Below are 16 films with (110) faces, each with its mean nearest-neighbour distance and density of states near the Fermi level as calculated with PBE in CP2K.

```
crystal,crystal structure,film,mean nearest-neighbour distance (Å),DOS within 0.2 eV of the Fermi level (states/eV per atom)
Ti2N(110),I4_1/amd,5.8 Å,1.9898,1.025
TiRh2W(110),P4/mmm,5.9 Å,2.5978,0.999
VN(110),zinc blende,7.7 Å,1.8498,0.905
NbPt2(110),Immm,9.1 Å,2.6995,0.823
HfCo(110),–,"9 Å, Hf at the surface",2.6003,0.733
W(110),bcc,11.2 Å,2.6977,0.698
Ni3Sn4(110),C2/m,7.8 Å,2.5806,0.698
GaAlAs2(110),P4/mmm,13.4 Å,2.6165,0.596
ZnNi(110),P4/mmm,3.8 Å,2.4533,0.572
Sn(110),I4_1/amd,10.5 Å,3.0296,0.560
Ta2W5Si5Ge3(110),–,"12 Å, Ta at the surface",2.5819,0.520
CoNiSi2(110),Pmc2_1,8.2 Å,2.2489,0.458
NbC(110),zinc blende,8.5 Å,2.0509,0.439
WO2(110),P4_2/mnm,7.0 Å,1.9469,0.424
Al2NiCu(110),P4/mmm,6.1 Å,2.4983,0.414
YAuPb(110),half-Heusler,14.3 Å,2.9388,0.388
```

Sorting by density of states near the Fermi level leaves the mean nearest-neighbour distance without a recognizable pattern. Ti2N(110) has the highest density of states near the Fermi level in the table, at 1.025 states/eV per atom, and YAuPb(110) the lowest, at 0.388 states/eV per atom.